With PET-OMAD-S in UPET 0.3.1, the Poisson's ratio, Young's modulus and elastic constant C44 were calculated for 7 crystals that contain carbon. The results are listed in the table. Unlike the other columns, the mean atomic mass is taken from the formula. No calculation is needed for it.

```
crystal    structure  Poisson's ratio  mean atomic mass (u)  Young's modulus (GPa)  C44 (GPa)
Hf2Ti2CN3        R3m            0.233                 63.34                 403.66        190
TaWCN           P31m            0.233                 97.70                 548.77        221
Sn2CS       P6_3/mmc            0.266                 70.37                 128.30         48
Nb4C3N         Pm-3m            0.280                 52.71                 357.93        101
Si3GeC2        I-4m2            0.281                 30.15                 198.05        104
Hf2SiC          R-3m            0.287                 99.27                 199.38         82
NbVC2            R3m            0.371                 41.97                 157.09         55
```

Of all entries, the elastic constant C44 of TaWCN is highest (221 GPa). That of Sn2CS is lowest (48 GPa). A tendency is seen between elastic constant C44 and Young's modulus. Where the elastic constant C44 is higher, the Young's modulus is mostly higher too. One exception is Si3GeC2 compared with Nb4C3N: Si3GeC2 has the higher elastic constant C44 of the two (104 GPa against 101 GPa), yet its Young's modulus is lower (198.05 GPa against 357.93 GPa). If only the 3 crystals that contain nitrogen are taken, the mean elastic constant C44 is 171 GPa. For the others, the mean is 72 GPa.